Computed ionisation energy, minimum direct gap and electron affinity of films that contain indium

Here 13 films that contain indium appear with their ionisation energy, minimum direct gap and electron affinity, each computed with HSE06 using VASP. Before these calculations, r2SCAN relaxes the crystal structures.

| crystal | crystal structure | film | ionisation energy (eV) | minimum direct gap (eV) | electron affinity (eV) |
|---|---|---|---|---|---|
| Al4InSb4P(100) | I-4 | 9.6 Å | 5.21 | 1.01 | 4.3 |
| InCuSe2(110) | I-42d | 6.1 Å | 5.83 | 1.96 | 4.2 |
| InSb(10-10) | wurtzite | 15.9 Å | 4.86 | 0.95 | 3.9 |
| Al2InSb3(100) | I-4m2 | 8.9 Å | 5.15 | 1.67 | 3.8 |
| In3SbAsP(010) | Cm | 8.7 Å | 5.27 | 1.63 | 3.6 |
| Al2GaInSb4(010) | Cm | 4.4 Å | 5.40 | 2.01 | 3.6 |
| InCd2CuS4(100) | I-42m | 5.6 Å | 5.62 | 2.47 | 3.5 |
| Al2InSbAs2(100) | Imm2 | 4.2 Å | 5.59 | 2.24 | 3.4 |
| TaInO4(010) | P2/c | 11.6 Å | 8.09 | 4.85 | 3.3 |
| Ga3In2As5(010) | Cm | 4.1 Å | 5.59 | 2.40 | 3.3 |
| InAs(110) | zinc blende | 4.3 Å | 5.49 | 2.24 | 3.3 |
| Sc3AlInN5(010) | Imm2 | 9.0 Å | 4.55 | 2.09 | 2.5 |
| Sc3InN4(100) | I4/mmm | 4.5 Å | 4.47 | 2.27 | 2.2 |

The minimum direct gap ranges from 0.95 eV for InSb(10-10) to 4.85 eV for TaInO4(010). The table shows a tendency for the minimum direct gap to decrease as the electron affinity increases. Compare InCd2CuS4(100) with Sc3AlInN5(010): InCd2CuS4(100) has the larger electron affinity (3.5 eV versus 2.5 eV) but the larger minimum direct gap (2.47 eV versus 2.09 eV). Crystals that contain antimony (6 of them) reach a mean minimum direct gap of 1.58 eV, against 2.61 eV for the rest.